Calculated distance to the site's neighbours and change in volume per atom of point defects in crystals that contain silicon

This entry collects the distance to the site's neighbours and change in volume per atom of 7 point defects in crystals that contain silicon. The values are results of PET-OMat-S+D3(BJ) calculations performed with UPET.

```
crystal	crystal structure	defect	mean distance to neighbours (Å)	change in volume (%)
SiH	P-3m1	Sb-doped, cell of 36 atoms	1.7133	0.908
Si2GeO6	C2	12.5% Al	1.7501	0.541
Si4SnC5	R3m	6.25% P	1.8631	-0.449
BeSiN2	Pna2_1	Se-doped, cell of 64 atoms	2.1166	2.288
SiGe	Pmna	25% P, −3% biaxial strain in the (001) plane	2.3578	-1.505
CdSiP2	I-42d	Mo-doped, cell of 40 atoms	2.3737	-1.084
Si7Sn9	Cm	5.56% Ga	2.4656	-1.471
```

The largest change in volume per atom in the table belongs to Se-doped BeSiN2 (2.288 %). The smallest is that of SiGe with 25% P (−1.505 %). In general, a larger distance to the site's neighbours is accompanied by a smaller change in volume per atom, though the relation is not strict. Compare Se-doped BeSiN2 and Si2GeO6 with 12.5% Al: the distance to the site's neighbours is larger for Se-doped BeSiN2 (2.1166 Å against 1.7501 Å), whereas the change in volume per atom of Se-doped BeSiN2 is larger (2.288 % against 0.541 %). This does not follow the tendency.